**Results for crystals that contain nitrogen: density and volume per atom**

The table below lists the density and volume per atom of 7 crystals that contain nitrogen, calculated with PET-OMat-S in UPET. The mean atomic mass needs no calculation, since it follows from the formula alone.

```json
[
  {"crystal": "In5As4N", "structure": "R3m", "density (g/cm³)": 5.50, "volume per atom (Å³)": 26.80, "mean atomic mass (u)": 88.78},
  {"crystal": "Ca6SbAsN2", "structure": "Fm-3m", "density (g/cm³)": 3.44, "volume per atom (Å³)": 22.42, "mean atomic mass (u)": 46.52},
  {"crystal": "Al2GaP2N", "structure": "P3m1", "density (g/cm³)": 3.13, "volume per atom (Å³)": 17.66, "mean atomic mass (u)": 33.27},
  {"crystal": "GaIn2N3", "structure": "Cm", "density (g/cm³)": 6.49, "volume per atom (Å³)": 14.55, "mean atomic mass (u)": 56.90},
  {"crystal": "CdGe2SnN4", "structure": "Cm", "density (g/cm³)": 6.34, "volume per atom (Å³)": 14.16, "mean atomic mass (u)": 54.05},
  {"crystal": "Hf2CrWN2", "structure": "P4mm", "density (g/cm³)": 13.60, "volume per atom (Å³)": 12.63, "mean atomic mass (u)": 103.47},
  {"crystal": "CrMo7N8", "structure": "Cm", "density (g/cm³)": 8.76, "volume per atom (Å³)": 9.91, "mean atomic mass (u)": 52.23}
]
```

If the crystals are compared in pairs, the one with the larger volume per atom usually has the lower density. The trend does not hold everywhere. Compare In5As4N and Al2GaP2N, with a volume per atom of 26.80 Å³ and 17.66 Å³ respectively. Although In5As4N has the larger volume per atom, its density of 5.50 g/cm³ is higher than the 3.13 g/cm³ found for Al2GaP2N. Although In5As4N has the larger volume per atom, it is the denser of the two because its atoms are heavier on average: 88.78 u against 33.27 u for Al2GaP2N. Since density is the mean atomic mass divided by the volume per atom, this accounts for the difference. At the top of the range for volume per atom is In5As4N, with 26.80 Å³. At the bottom is CrMo7N8, with 9.91 Å³.